The table below lists the formation energy and mean nearest-neighbour distance of 9 crystals that contain calcium, as calculated with MACE-MPA-0+D3(BJ) in MACE. No calculation is involved in the mean atomic mass, which is determined by the formula.

```
crystal        structure  mean atomic mass (u)  formation energy (eV/atom)  mean nearest-neighbour distance (Å)
CaLi2Nb2O7          Cmcm                 29.31                     −2.8068                                1.995
CaAs2O6            P-31m                 31.77                     −2.0276                                1.916
Ca2TiSiO6          Fm-3m                 25.21                     −3.2652                                1.962
CaLiSnHO4           P2_1                 28.84                     −2.1471                                1.714
CaTi2PbO6         P4/mmm                 43.90                     −2.9139                                2.098
Ca2ZrTiO6         P4/mmm                 31.52                     −3.2742                                2.117
SrCaTi2O6           Cmmm                 31.94                     −3.3660                                2.069
Ba2CaTi4PbO12       Fmm2                 45.27                     −3.1153                                2.032
Ba2CaTi3O9          Amm2                 40.16                     −3.3124                                2.054
```

The formation energies range from −3.3660 eV/atom for SrCaTi2O6 to −2.0276 eV/atom for CaAs2O6. When the crystals are compared in pairs, the one with the higher formation energy usually has the smaller mean nearest-neighbour distance. This does not hold for CaTi2PbO6 compared with Ca2TiSiO6. With a higher formation energy, −2.9139 eV/atom versus −3.2652 eV/atom, CaTi2PbO6 nonetheless has a larger mean nearest-neighbour distance, 2.098 Å versus 1.962 Å. Similarly, the results for Ca2ZrTiO6 and SrCaTi2O6 do not fit the tendency. With −3.2742 eV/atom and −3.3660 eV/atom, respectively, the formation energy is higher for Ca2ZrTiO6, but the mean nearest-neighbour distance of Ca2ZrTiO6, 2.117 Å, is larger than that of SrCaTi2O6, 2.069 Å. The mean formation energy is −3.2078 eV/atom among the 6 crystals that contain titanium and −2.3272 eV/atom among those that do not.